## Summary of mean nearest-neighbour distance, formation energy and density across crystals that contain tellurium

Entries: 14 crystals that contain tellurium. Columns: mean nearest-neighbour distance, formation energy and density, as calculated with PET-OMat-S+D3(BJ) in UPET. Unlike the other columns, the mean atomic mass needs no calculation: the formula fixes it.

\begin{tabular}{lrrrrr}
\hline
crystal & structure & mean nearest-neighbour distance (Å) & formation energy (eV/atom) & mean atomic mass (u) & density (g/cm³) \\
\hline
Zn2BeTeSe2 & P3m1 & 2.3637 & -0.56 & 70.89 & 5.27 \\
Cd5PbTeSe5 & Cm & 2.6808 & -0.46 & 107.64 & 5.87 \\
GeSnBi4Te8 & Cm & 3.0186 & -0.21 & 146.29 & 7.47 \\
Ga2Te5 & I4/m & 2.7157 & -0.22 & 111.06 & 6.09 \\
Cd3TeS2 & P3m1 & 2.5822 & -0.53 & 88.16 & 5.20 \\
In2BiSbTe6 & Cm & 2.9840 & -0.21 & 132.60 & 7.09 \\
LaAlTe3 & I-4m2 & 2.8410 & -0.82 & 109.74 & 5.03 \\
AlInTeSe & Pm & 2.5663 & -0.42 & 87.09 & 4.89 \\
LaAgTeSe & R3m & 2.8927 & -1.09 & 113.34 & 6.84 \\
MoTeSe & P6\_3mc & 2.5950 & -0.46 & 100.84 & 7.68 \\
Ga5InTe6 & Cm & 2.5944 & -0.30 & 102.42 & 5.54 \\
Ga3In3Te2Se4 & Cm & 2.5621 & -0.43 & 93.73 & 5.41 \\
Zn3Pb3Te5S & P3m1 & 2.7432 & -0.28 & 123.98 & 5.97 \\
Ag2Te & P2\_1/c & 2.8224 & -0.04 & 114.45 & 8.64 \\
\hline
\end{tabular}

Crystals with a higher density mostly have a higher mean atomic mass. Not every pair follows this. For MoTeSe the density is 7.68 g/cm³, for Zn3Pb3Te5S it is 5.97 g/cm³, yet the mean atomic mass of MoTeSe, at 100.84 u, is lower than the 123.98 u of Zn3Pb3Te5S. Volume per atom: 34.46 Å³ for Zn3Pb3Te5S, 21.79 Å³ for MoTeSe. This alone explains why Zn3Pb3Te5S is the less dense crystal even with heavier atoms, since density is mean atomic mass over volume per atom. Ag2Te has the highest density (8.64 g/cm³), AlInTeSe the lowest (4.89 g/cm³).